**Crystals that contain antimony compared by phonon-limited resistivity at 300 K and basal-plane Drude plasma energy**

For 11 crystals that contain antimony, the phonon-limited resistivity at 300 K and basal-plane Drude plasma energy were calculated with r2SCAN in the unnamed plane-wave code. The results are listed in the table below.

```
crystal	resistivity from phonons at 300 K (μΩ cm)	basal-plane Drude plasma energy (eV)
Cu2SnSb (P-6m2)	10.3	7.487
In2Cu2SnSb (P-4m2)	11.3	6.497
PdSb (NiAs type)	14.6	6.866
Sr2NiCuSb2 (P-6m2)	25.6	3.843
NiAuSnSb (P3m1)	12.9	6.439
Zr2PdSb3 (P-4m2)	39.5	4.600
SnSb (I4mm)	11.1	8.209
Zr2AlSb3 (P-4m2)	30.9	4.466
ScHfSb (P4/nmm)	44.5	3.899
Mo2SbP (P-6m2)	22.9	4.540
In2Ni2SnSb (P-4m2)	16.0	5.192
```

SnSb has the highest basal-plane Drude plasma energy in the table (8.209 eV). The lowest basal-plane Drude plasma energy is found for Sr2NiCuSb2 (3.843 eV). Crystals with a higher basal-plane Drude plasma energy tend to have a lower phonon-limited resistivity at 300 K. Zr2PdSb3 and Sr2NiCuSb2 run against this tendency. Although the basal-plane Drude plasma energy of Zr2PdSb3 is higher, 4.600 eV as against 3.843 eV, its phonon-limited resistivity at 300 K (39.5 μΩ cm) is higher than that of Sr2NiCuSb2 (25.6 μΩ cm). Among the 5 crystals that contain tin, the basal-plane Drude plasma energy averages 6.765 eV, and among the others it averages 4.702 eV. Although the basal-plane Drude plasma energy of Sr2NiCuSb2 (3.843 eV) is close to that of ScHfSb (3.899 eV), the phonon-limited resistivity at 300 K of Sr2NiCuSb2 is 25.6 μΩ cm, clearly different from the 44.5 μΩ cm of ScHfSb. Calculations of this kind do not show whether all of these crystals can be made. Some of them exist only on paper.